Calculated formation energy, volume per atom and density across crystals that contain germanium

Calculations with PBE in GPAW supplied the formation energy, volume per atom and density shown here for 7 crystals that contain germanium. Values of mean atomic mass follow from the formula alone.

```
crystal,structure,formation energy (eV/atom),mean atomic mass (u),volume per atom (Å³),density (g/cm³)
Pt2SiGe,P4/mmm,-0.228,122.7,15.899,12.82
TaVMo8Si3Ge3,C2,-0.302,81.4,14.829,9.11
ZrTiGe2,Pmn2_1,-0.692,71.1,17.601,6.71
HfSi2GeO8,P2/m,-2.412,36.3,9.682,6.22
Ge2Sb2Te5,Cm,-0.067,114.1,31.941,5.93
Zr3Ge3N8,R-3m,-0.545,43.1,12.084,5.92
MgTi2GeO6,R3,-2.523,28.9,11.260,4.26
```

In general, a higher mean atomic mass goes with a larger volume per atom in this table. Consider Pt2SiGe and ZrTiGe2. Although the mean atomic mass of Pt2SiGe is higher (122.7 u against 71.1 u), its volume per atom is smaller: 15.899 Å³ against 17.601 Å³. Values of volume per atom range from 9.682 Å³ for HfSi2GeO8 up to 31.941 Å³ for Ge2Sb2Te5.